For 14 point defects in crystals that contain nickel, we calculated the density of states near the Fermi level and maximum atomic spin moment with r2SCAN, using the unnamed code, and gathered the results in the table.

\begin{tabular}{lrrrr}
\hline
crystal & crystal structure & defect & DOS within 0.4 eV of the Fermi level (states/eV per atom) & max. spin moment of an atom (μB) \\
\hline
Ni & fcc & 3.7\% W & 1.12 & 0.852 \\
CoNi9Pd2 & P4/mmm & Pd-on-Ni antisite (site 2 of 4), cell of 48 atoms & 1.10 & 2.109 \\
FeCo4Ni4 & I4/mmm & Pd-doped, cell of 27 atoms & 0.93 & 3.039 \\
Co5Ni4 & I4/mmm & Pd-doped, cell of 27 atoms & 0.93 & 1.984 \\
FeCoNi & P3m1 & Pt-doped, cell of 27 atoms & 0.93 & 2.914 \\
InNi3 & Cu3Au type & Sb-doped, cell of 32 atoms & 0.72 & 0.339 \\
FeNi & C2 & 5.56\% Co & 0.68 & 3.017 \\
FeNi3 & Cu3Au type & Mn-doped, cell of 32 atoms & 0.62 & 3.581 \\
NiCu3 & Fm-3m & Fe-doped, cell of 32 atoms & 0.49 & 3.005 \\
HfCoNiSi2 & C2/m & Co-on-Hf antisite, cell of 30 atoms & 0.49 & 1.333 \\
Ni2CuAu3Sn2 & Amm2 & Co-doped, cell of 32 atoms & 0.48 & 1.732 \\
Sc5Co4Ni & P4/mmm & Zn-doped, cell of 40 atoms & 0.44 & 1.312 \\
CaNi3O4 & Pm-3n & Ni vacancy, cell of 31 atoms & 0.18 & 1.146 \\
LaNiO3 & R-3c & Y-doped, cell of 40 atoms & 0.12 & 1.029 \\
\hline
\end{tabular}

No crystal in the table exceeds the density of states near the Fermi level of Ni with 3.7% W, at 1.12 states/eV per atom, and none falls below that of Y-doped LaNiO3, at 0.12 states/eV per atom. There is no clear trend linking density of states near the Fermi level and maximum atomic spin moment among these crystals.